Crystals that contain hafnium, with calculated volume per atom and minimum direct gap

The volume per atom and minimum direct gap listed here for 8 crystals that contain hafnium are calculated values. We obtained them with rVV10 in VASP. The mean atomic mass in the table is not a result of the calculations. It follows directly from the formula.

```
crystal	structure	volume per atom (Å³)	minimum direct gap (eV)	mean atomic mass (u)
HfSnSe2S2	P3m1	24.9	1.142	86.54
HfSeS	Cm	24.3	0.856	96.51
HfPtSe2S2	P2/m	22.9	0.679	99.27
HfPbO3	cubic perovskite	14.4	2.372	86.74
MgHfO3	I4/mcm	12.5	1.907	50.16
ZrHfO4	Pc	11.6	4.166	55.62
Hf2SiGeO8	I-4m2	11.5	4.385	48.81
HfAl2PbO6	I-42m	10.7	3.263	53.56
```

HfSnSe2S2 has the largest volume per atom in the table, at 24.9 Å³. The smallest volume per atom belongs to HfAl2PbO6, at 10.7 Å³. Across the table, a larger minimum direct gap tends to go with a smaller volume per atom.

HfSnSe2S2 and HfPtSe2S2 are an example where the tendency fails: the minimum direct gap of HfSnSe2S2 is larger (1.142 eV against 0.679 eV), and still its volume per atom, 24.9 Å³, is larger than the 22.9 Å³ found for HfPtSe2S2. The 3 crystals that contain sulfur have a mean volume per atom of 24.0 Å³. The others have a mean of 12.1 Å³.